### Maximum atomic spin moment, mean nearest-neighbour distance, work function and surface energy of films that contain cobalt

For each of 14 films that contain cobalt, the table shows the maximum atomic spin moment, mean nearest-neighbour distance, work function and surface energy. These figures were computed with PBEsol, using VASP 6.6.1.

```
crystal,crystal structure,film,max. spin moment of an atom (μB),mean nearest-neighbour distance (Å),work function (eV),surface energy (J/m²)
CoS2(001),Pa-3,10.8 Å,0.3,2.1726,4.8,0.5
CoCuO4(100),Cmmm,12.1 Å,0.9,1.8156,7.5,0.9
CoCuAg2(100),Ama2,6.5 Å,1.6,2.5168,4.8,1.3
CoNiSi2(110),Pmm2,8.6 Å,0.0,2.2873,5.0,1.5
CaCo2P2(100),I4/mmm,7.6 Å,0.0,2.2642,4.2,1.5
AlFe2Co(110),P4/mmm,3.9 Å,2.5,2.3579,4.6,2.3
Co3Cu(100),I4/mmm,7.0 Å,1.8,2.3895,4.8,2.5
Co5Ni(001),P2/m,12.0 Å,1.7,2.4052,5.2,2.6
CoRh(11-20),R-3m,7.8 Å,1.9,2.4494,4.5,2.6
Co5Ru(100),C2/m,6.1 Å,1.8,2.4595,5.2,2.7
FeCo2Ni(100),I-4m2,7.0 Å,2.9,2.4005,4.8,2.9
Fe4Co(100),C2/m,11.4 Å,2.8,2.3756,4.2,3.0
Co2Cu3(001),Immm,6.3 Å,1.8,2.4256,4.5,3.2
FeCoB2(100),Pmn2_1,7.5 Å,1.9,1.9250,5.1,3.4
```

Splitting the table helps here. The 4 crystals that contain iron have a mean maximum atomic spin moment of 2.5 μB, the others one of 1.2 μB. There is a broad trend in the table. A larger maximum atomic spin moment tends to go with a higher surface energy, though not in every case.

Not every crystal fits. AlFe2Co(110) has the larger maximum atomic spin moment (2.5 μB, against 1.8 μB for Co5Ru(100)) but the lower surface energy (2.3 J/m², against 2.7 J/m²). FeCo2Ni(100) and FeCoB2(100) also go against the tendency. FeCo2Ni(100) has the larger maximum atomic spin moment (2.9 μB against 1.9 μB), yet its surface energy is lower than that of FeCoB2(100): 2.9 J/m² against 3.4 J/m².